### Calculated work function and density of states near the Fermi level for films that contain cobalt

For 7 films that contain cobalt, the work function and density of states near the Fermi level were calculated at the PBE level using SIESTA. The results are collected in the following table. The geometries used here come from an earlier relaxation with PBEsol.

| crystal | crystal structure | film | work function (eV) | DOS within 0.2 eV of the Fermi level (states/eV per atom) |
|---|---|---|---|---|
| Mn2CoNi(110) | P4/mmm | 6.1 Å | 4.41 | 1.08 |
| CoCuSi4(11-20) | R-3m | 3.8 Å | 4.39 | 0.36 |
| Al6Co2RhRu3(100) | P2/m | 12.4 Å | 4.58 | 0.71 |
| Co3Pd2PtO6(100) | C2/m | 4.9 Å | 4.64 | 1.03 |
| CoPdSiGe(100) | P2_1 | 14.1 Å | 4.52 | 0.53 |
| GaCoAgSb(100) | Pmn2_1 | 4.7 Å | 3.92 | 1.09 |
| Co2W2BP(010) | Pmn2_1 | 11.7 Å | 4.85 | 0.84 |

The density of states near the Fermi level is highest for GaCoAgSb(100) and lowest for CoCuSi4(11-20), at 1.09 states/eV per atom and 0.36 states/eV per atom respectively. Within this set, the density of states near the Fermi level does not follow the work function in any clear way. With work function values of 4.41 eV and 4.39 eV, Mn2CoNi(110) and CoCuSi4(11-20) are almost equal in this respect. Their densities of states near the Fermi level, 1.08 states/eV per atom and 0.36 states/eV per atom, differ clearly.